Computed maximum atomic spin moment, density of states near the Fermi level and mean nearest-neighbour distance across films with (010) faces

Listed here are 6 films with (010) faces with their maximum atomic spin moment, density of states near the Fermi level and mean nearest-neighbour distance, each obtained from a PBEsol calculation in GPAW 26.7.0.

| crystal | crystal structure | film | max. spin moment of an atom (μB) | DOS within 0.2 eV of the Fermi level (states/eV per atom) | mean nearest-neighbour distance (Å) |
|---|---|---|---|---|---|
| FeSiGe(010) | Ima2 | 8.5 Å | 1.155 | 0.6 | 2.3500 |
| FeNiB2(010) | P2_1/m | 9.0 Å | 1.234 | 0.5 | 1.9263 |
| Nb5Mn3Cr2(010) | – | 11 Å, Cr at the surface | 1.458 | 1.1 | 2.5212 |
| Fe2SiGe(010) | Pmn2_1 | 11.0 Å | 2.031 | 0.7 | 2.3478 |
| MnMo(010) | Cmmm | 8.5 Å | 2.148 | 1.1 | 2.5446 |
| HfTiCrN3(010) | Imm2 | 8.6 Å | 2.653 | 0.3 | 2.0740 |

Ranked by mean nearest-neighbour distance, MnMo(010) stands at the top with 2.5446 Å and FeNiB2(010) at the bottom with 1.9263 Å. Where the mean nearest-neighbour distance is larger, the density of states near the Fermi level is usually higher too. Against this trend, FeSiGe(010) has a larger mean nearest-neighbour distance than Fe2SiGe(010) (2.3500 Å and 2.3478 Å), but its density of states near the Fermi level of 0.6 states/eV per atom is lower than the 0.7 states/eV per atom of Fe2SiGe(010).